# Table of estimated Vickers hardness and minimum optical phonon frequency for crystals of space group Pmm2

We calculated the estimated Vickers hardness and minimum optical phonon frequency of 10 crystals of space group Pmm2 with PBEsol. The calculations were run in VASP, and the results are collected in the table below.

```
crystal     estimated Vickers hardness (GPa)  min. optical phonon at Γ (cm⁻¹)
In4SbAsP2                                  4                               42
Al5InAs6                                   6                               49
AlInSbP                                    4                               63
AlGaPN                                    10                              150
Al8As7P                                    6                               70
Ga4SbAs3                                   6                               56
AlGaSbAs                                   5                               63
Al5InP6                                    7                               65
In3BAs2P2                                  4                               49
AlGa2InSb4                                 4                               36
```

Among these crystals the minimum optical phonon frequency is highest for AlGaPN and lowest for AlGa2InSb4, with values of 150 cm⁻¹ and 36 cm⁻¹. As a rule, crystals with a higher estimated Vickers hardness also have a higher minimum optical phonon frequency, though the tendency is not strict. One exception is Al5InAs6. Its estimated Vickers hardness is higher than that of AlInSbP (6 GPa against 4 GPa), yet its minimum optical phonon frequency is lower (49 cm⁻¹ against 63 cm⁻¹). The 6 crystals that contain indium have a mean minimum optical phonon frequency of 51 cm⁻¹. For the others the mean is 85 cm⁻¹.